# The formation energy, effective hole mass and minimum direct gap of crystals that contain sodium

Using VASP 6.6.1 with LDA, the formation energy, effective hole mass and minimum direct gap were computed for 11 crystals that contain sodium. The table below summarises the results.

| crystal | structure | formation energy (eV/atom) | hole mass (mₑ) | minimum direct gap (eV) |
|---|---|---|---|---|
| Na2Zn3Te4 | P-43m | -0.4025 | 0.231 | 1.0 |
| NaGe3P3 | Pmc2_1 | -0.1681 | 0.547 | 1.3 |
| NaTlS2 | R-3m | -0.6473 | 0.703 | 0.8 |
| Na5LiS6 | Amm2 | -0.9464 | 0.869 | 1.6 |
| Na2SnBiAsS6 | P3 | -0.6452 | 0.873 | 1.4 |
| KNa5S6 | Amm2 | -0.9367 | 1.028 | 1.6 |
| NaTlO2 | R-3m | -1.3841 | 1.057 | 0.8 |
| RbNa5S6 | Amm2 | -0.9143 | 1.248 | 1.6 |
| NaLaZr2O6 | Cm | -3.5349 | 1.427 | 3.5 |
| NaPF4 | R-3m | -2.2665 | 3.466 | 3.3 |
| Na2TaNbO6 | Amm2 | -2.6986 | 4.180 | 3.7 |

For the 3 crystals in the table that contain oxygen, the minimum direct gap averaged 2.7 eV. The remaining crystals averaged 1.6 eV. The minimum direct gap and the effective hole mass generally rose together: a larger minimum direct gap mostly went with a larger effective hole mass. One exception was Na5LiS6, whose minimum direct gap of 1.6 eV was larger than the 0.8 eV of NaTlO2, while its effective hole mass, 0.869 mₑ, was smaller than that of NaTlO2, 1.057 mₑ.